## A survey of crystals of three elements: computed densities of states at the Fermi level

The following table reports calculated values of the densities of states at the Fermi level for 8 crystals of three elements, obtained at the PBEsol level in the unnamed code. Unlike the other entries, the mean atomic mass is taken from the formula rather than from the calculations.

| crystal | structure | DOS at the Fermi level (states/eV per atom) | mean atomic mass (u) |
|---|---|---|---|
| LiZrC4 | P-1 | 0.163 | 24.37 |
| Nb2SeC | Imm2 | 0.220 | 69.20 |
| FeCuSi4 | R-3m | 0.330 | 38.62 |
| AgAuHg2 | Pmm2 | 0.336 | 176.50 |
| Nb2TeC | Imm2 | 0.340 | 81.36 |
| HfAlW | P-6m2 | 0.412 | 129.77 |
| FeIr3Sn4 | R3 | 0.618 | 138.42 |
| CePd2Si2 | I4/mmm | 1.030 | 81.83 |

The density of states at the Fermi level spans the range from 0.163 states/eV per atom for LiZrC4 to 1.030 states/eV per atom for CePd2Si2. The data suggest that the density of states at the Fermi level is generally higher in crystals whose mean atomic mass is higher. One pair that goes against it is AgAuHg2 and CePd2Si2. Although AgAuHg2 has the higher mean atomic mass, 176.50 u compared with 81.83 u, its density of states at the Fermi level of 0.336 states/eV per atom is lower than the 1.030 states/eV per atom of CePd2Si2. Averaged over the 3 crystals that contain carbon, the density of states at the Fermi level is 0.241 states/eV per atom, while the other crystals average 0.545 states/eV per atom. A similar mean atomic mass does not guarantee a similar density of states at the Fermi level: Nb2TeC and CePd2Si2, with 81.36 u and 81.83 u, have densities of states at the Fermi level of 0.340 states/eV per atom and 1.030 states/eV per atom.